The table below lists the density of states near the Fermi level and mean nearest-neighbour distance of 13 crystals of two elements. All values were calculated with PW91 in SIESTA.

| crystal | structure | DOS within 0.2 eV of the Fermi level (states/eV per atom) | mean nearest-neighbour distance (Å) |
|---|---|---|---|
| LiAu | CsCl type | 0.23 | 2.706 |
| YSb | rock salt | 0.14 | 3.101 |
| CoPt | CsCl type | 1.67 | 2.614 |
| MgZn2 | cubic Laves | 0.22 | 2.725 |
| GaAs | rock salt | 0.58 | 2.714 |
| MoN | NiAs type | 0.49 | 2.182 |
| InAu | P4/mmm | 0.40 | 3.047 |
| TiC | rock salt | 0.15 | 2.171 |
| TiAg | P4/nmm | 0.47 | 2.851 |
| BAs | rock salt | 0.40 | 2.330 |
| YB2 | P6/mmm | 0.32 | 2.175 |
| TaSi | Cmmm | 0.42 | 2.601 |
| YC2 | P6/mmm | 0.46 | 2.113 |

The mean nearest-neighbour distance ranges from 2.113 Å for YC2 to 3.101 Å for YSb. In this table, the mean nearest-neighbour distance and the density of states near the Fermi level show no clear relation to each other. CoPt and TaSi have nearly the same mean nearest-neighbour distance (2.614 Å and 2.601 Å), yet their values of density of states near the Fermi level differ clearly: 1.67 states/eV per atom and 0.42 states/eV per atom.